## Calculated density of states near the Fermi level, phonon-limited resistivity at 300 K and product of resistivity and mean free path of crystals that contain nickel

We calculated the density of states near the Fermi level, phonon-limited resistivity at 300 K and product of resistivity and mean free path of 14 crystals that contain nickel with PBEsol. The runs were done in the unnamed code. The table shows the results. Note on the mean atomic mass: it is taken from the formula. It was not calculated.

| crystal | DOS within 0.2 eV of the Fermi level (states/eV per atom) | resistivity from phonons at 300 K (μΩ cm) | mean atomic mass (u) | resistivity × mean free path (×10⁻¹⁶ Ω m²) |
|---|---|---|---|---|
| In3NiAg (P3m1) | 0.251 | 10.69 | 102.2 | 16.38 |
| In3Ni2 (P-3m1) | 0.350 | 7.19 | 92.4 | 14.14 |
| NiW2B2 (Immm) | 0.306 | 24.06 | 89.6 | 16.92 |
| NiRu2 (P-62m) | 1.147 | 23.99 | 86.9 | 7.09 |
| In2Ni3Ag (P-6m2) | 0.580 | 13.41 | 85.6 | 13.43 |
| NiCuRu (P3m1) | 1.139 | 13.35 | 74.4 | 6.26 |
| Al3NiAgIr (P4mm) | 0.257 | 10.12 | 73.3 | 14.68 |
| GaNiCu (P3m1) | 0.561 | 9.14 | 64.0 | 8.53 |
| Ti2NiMo (Heusler) | 0.532 | 11.70 | 62.6 | 14.21 |
| Ni2SiGe (Pmm2) | 0.295 | 10.14 | 54.5 | 12.62 |
| YNi2P2 (I4/mmm) | 0.298 | 16.02 | 53.6 | 15.39 |
| CaNi2 (cubic Laves) | 0.906 | 23.37 | 52.5 | 11.58 |
| LaNi2B2C (I4/mmm) | 0.374 | 14.78 | 48.3 | 11.70 |
| Al2Ni (P2_1/m) | 0.461 | 20.39 | 37.6 | 11.87 |

Crystals with a larger product of resistivity and mean free path mostly have a lower density of states near the Fermi level. Compare NiW2B2 and Al3NiAgIr. NiW2B2 has a larger product of resistivity and mean free path, 16.92 ×10⁻¹⁶ Ω m² against 14.68 ×10⁻¹⁶ Ω m². Yet its density of states near the Fermi level is higher, 0.306 states/eV per atom against 0.257 states/eV per atom.

Compare CaNi2 (product of resistivity and mean free path 11.58 ×10⁻¹⁶ Ω m²) with LaNi2B2C (product of resistivity and mean free path 11.70 ×10⁻¹⁶ Ω m²). The product of resistivity and mean free path is nearly the same. The density of states near the Fermi level is not: 0.906 states/eV per atom against 0.374 states/eV per atom. The product of resistivity and mean free path ranges from 6.26 ×10⁻¹⁶ Ω m² for NiCuRu to 16.92 ×10⁻¹⁶ Ω m² for NiW2B2. The 3 crystals that contain silver have a mean product of resistivity and mean free path of 14.83 ×10⁻¹⁶ Ω m². The others have a mean of 11.85 ×10⁻¹⁶ Ω m².